Here 8 crystals that contain chlorine are compared by their minimum direct gap, minimum optical phonon frequency and effective electron mass, each value calculated with LDA as implemented in CP2K.

| crystal | minimum direct gap (eV) | min. optical phonon at Γ (cm⁻¹) | electron mass (mₑ) |
|---|---|---|---|
| CdCl2 (R-3m) | 3.3 | 136.7 | 0.3 |
| ZnCdBr2Cl2 (Cm) | 3.2 | 55.6 | 0.3 |
| In2BrClO2 (Pmm2) | 2.1 | 51.3 | 0.3 |
| Ca3SbCl3 (Pm-3m) | 1.5 | 63.4 | 0.4 |
| AlCuBr2Cl2 (Cm) | 1.4 | 55.7 | 0.4 |
| Bi2PICl2 (Pmn2_1) | 0.9 | 27.3 | 0.5 |
| CuBiAsCl (P3m1) | 0.7 | 31.9 | 0.4 |
| CuBiSbCl (P3m1) | 0.7 | 26.6 | 0.3 |

Next, set minimum direct gap against minimum optical phonon frequency. On the whole, the crystals with a larger minimum direct gap are those with a higher minimum optical phonon frequency. Against the tendency, ZnCdBr2Cl2 combines a larger minimum direct gap than Ca3SbCl3 (3.2 eV against 1.5 eV) with a minimum optical phonon frequency that is lower (55.6 cm⁻¹ against 63.4 cm⁻¹). If only the 3 crystals that contain bismuth are taken, the mean minimum direct gap is 0.8 eV. Without them it is 2.3 eV.